Crystals that contain tantalum: volume per atom and density

Calculated with PBE in GPAW: volume per atom and density of 13 crystals that contain tantalum.

| crystal | volume per atom (Å³) | density (g/cm³) |
|---|---|---|
| TaCu3S4 (P-43m) | 21.6 | 4.8 |
| Ta2Nb (P-3m1) | 18.2 | 13.8 |
| TaNbGeSe (P1) | 17.8 | 9.9 |
| Ta2NbVSi2 (P3m1) | 16.9 | 9.2 |
| Ta2OsMo (Heusler) | 16.4 | 16.4 |
| ScTaS2 (P-3m1) | 16.3 | 7.4 |
| LaTaPb2O6 (C2/m) | 15.9 | 8.7 |
| TaNbMo2P4 (P3m1) | 15.3 | 8.0 |
| TaAlCo2 (P4/mmm) | 12.9 | 10.4 |
| TaNb3O8 (C2/m) | 11.9 | 6.8 |
| TaSi3C4 (P3m1) | 11.5 | 5.6 |
| TiTaCN (P3m1) | 10.9 | 9.7 |
| Ti3Ta2NbC6 (C2/m) | 10.7 | 8.6 |

No clear link between density and volume per atom appears here. The density follows from two numbers. Divide the mean atomic mass (u) by the volume per atom (Å³) and multiply by 1.6605 for g/cm³.

With density values of 8.7 g/cm³ and 8.6 g/cm³, LaTaPb2O6 and Ti3Ta2NbC6 are almost alike. In volume per atom they are not: 15.9 Å³ against 10.7 Å³. Of all entries, Ta2OsMo shows the highest density (16.4 g/cm³) and TaCu3S4 the lowest (4.8 g/cm³). Volumes from PBE tend to be slightly too large, which makes densities slightly too low.